Computed values of electron affinity and surface energy for films that contain oxygen

Calculations with LDA in CP2K 2026.2 gave the electron affinity and surface energy of 15 films that contain oxygen, which are collected in this table.

```
crystal	crystal structure	film	electron affinity (eV)	surface energy (J/m²)
KScO2(11-20)	R-3m	6.4 Å	1.4	1.236
CaSO4(100)	Cmcm	10.5 Å	2.1	0.424
Al2O3(100)	C2/m	17.0 Å	2.6	0.944
MgSiO3(001)	Pnma	4.7 Å	3.0	1.615
CaSnO3(10-11)	R-3	13.6 Å	3.0	1.566
BSbO4(100)	I-4	4.8 Å	3.2	1.125
MgZnO2(110)	P4/mmm	4.3 Å	3.6	1.038
Bi2SeO2(101)	I4/mmm	11.1 Å	3.7	0.604
Ga2O3(0001)	R-3c	4.5 Å	4.2	1.422
CaMoO4(001)	I4_1/a	11.1 Å	4.4	0.727
AlInCu2O4(010)	C2/m	6.0 Å	4.5	1.074
ScAsO4(110)	I4_1/amd	4.8 Å	4.7	1.056
Ag2O(111)	Pn-3m	8.1 Å	4.9	0.727
TiO2(010)	Pbca	13.9 Å	5.8	1.345
V2O5(010)	Pmmn	17.4 Å	6.1	0.881
```

The electron affinities did not follow the surface energies in any clear way. The calculated electron affinity was largest for V2O5(010) (6.1 eV) and smallest for KScO2(11-20) (1.4 eV).